## A table of formation energy, mean nearest-neighbour distance and lattice parameter b for crystals of space group Pm that contain platinum

In this section we turn to 9 crystals of space group Pm that contain platinum, whose formation energy, mean nearest-neighbour distance and lattice parameter b were calculated with PBE using CP2K and are set out in the table below.

| crystal | formation energy (eV/atom) | mean nearest-neighbour distance (Å) | b (Å) |
|---|---|---|---|
| Co3PtSi4 | −0.5080 | 2.298 | 3.2104 |
| NiPtRu2Si4 | −0.6182 | 2.392 | 3.1292 |
| NiPt3Si3Ge | −0.5521 | 2.400 | 3.6042 |
| ZrCoPt2Si4 | −0.5248 | 2.404 | 3.2004 |
| NiPtRu2Si3Ge | −0.5108 | 2.421 | 3.1579 |
| Pt2Ru2Si3Ge | −0.5819 | 2.444 | 3.2241 |
| Pt3WSi4 | −0.4948 | 2.468 | 3.4370 |
| Zr3PtSi4 | −0.6958 | 2.553 | 3.8205 |
| Al5CuPt2 | −0.5205 | 2.565 | 3.1367 |

Among these crystals the lattice parameter b is largest for Zr3PtSi4, at 3.8205 Å, and smallest for NiPtRu2Si4, at 3.1292 Å. As far as this set of crystals is concerned, the mean nearest-neighbour distance gives no clear indication of the lattice parameter b. The 3 crystals that contain ruthenium have a mean lattice parameter b of 3.1704 Å, whereas the others average 3.4015 Å.